Calculated band gaps are given for 13 crystals of space group Fd-3m. The calculations used LDA and were run in GPAW. The crystal structures had been relaxed with PBEsol before these calculations. Unlike the other columns, the mean atomic mass is obtained from the formula and not computed.

```
crystal	band gap (eV)	mean atomic mass (u)
Sn3N4	0.50	58.88
Ca2Ta2O7	2.33	50.37
Fe3N4	0.00	31.94
CoCu	0.00	61.24
La2Sn2O7	2.80	57.02
CoNi	0.00	58.81
Fe3S4	0.00	42.25
CsAlO2	4.35	47.97
Lu2Zr2O7	2.16	58.58
ScGaN2	1.26	35.67
RbAlO2	3.24	36.11
NaAlO2	1.30	20.49
KAlO2	2.77	24.52
```

Sorting the crystals by mean atomic mass gives no systematic ordering of the band gap. For the series NaAlO2 1.30 eV, KAlO2 2.77 eV, RbAlO2 3.24 eV, CsAlO2 4.35 eV, in which only one element changes down its group, each step raises the band gap. The mean band gap is 2.71 eV over the 7 crystals that contain oxygen and 0.29 eV over all other entries.